# Crystals with the rock-salt structure that contain tellurium: volume per atom and density

Using UPET 0.3.1 with PET-OMat-S, we computed the volume per atom and density of 9 crystals with the rock-salt structure that contain tellurium. The table gives the values. We did not compute the mean atomic mass. It was obtained from the chemical formula.

| crystal | volume per atom (Å³) | mean atomic mass (u) | density (g/cm³) |
|---|---|---|---|
| AlTe | 25.1 | 77.3 | 5.1 |
| ScTe | 25.6 | 86.3 | 5.6 |
| YTe | 29.3 | 108.3 | 6.1 |
| AsTe | 26.0 | 101.3 | 6.5 |
| LaTe | 34.1 | 133.3 | 6.5 |
| SmTe | 31.0 | 139.0 | 7.4 |
| FeTe | 20.1 | 91.7 | 7.6 |
| TbTe | 29.5 | 143.3 | 8.1 |
| LuTe | 27.6 | 151.3 | 9.1 |

Of the crystals in the table, LaTe had the largest volume per atom (34.1 Å³) and FeTe the smallest volume per atom (20.1 Å³). As a tendency, a higher mean atomic mass went with a larger volume per atom in this table. Comparing LuTe with LaTe gave an exception. LuTe had a higher mean atomic mass, 151.3 u against 133.3 u, and still a volume per atom that was smaller, 27.6 Å³ against 34.1 Å³. Along ScTe 25.6 Å³, YTe 29.3 Å³, LaTe 34.1 Å³, with one element stepping down its group, each step raised the volume per atom.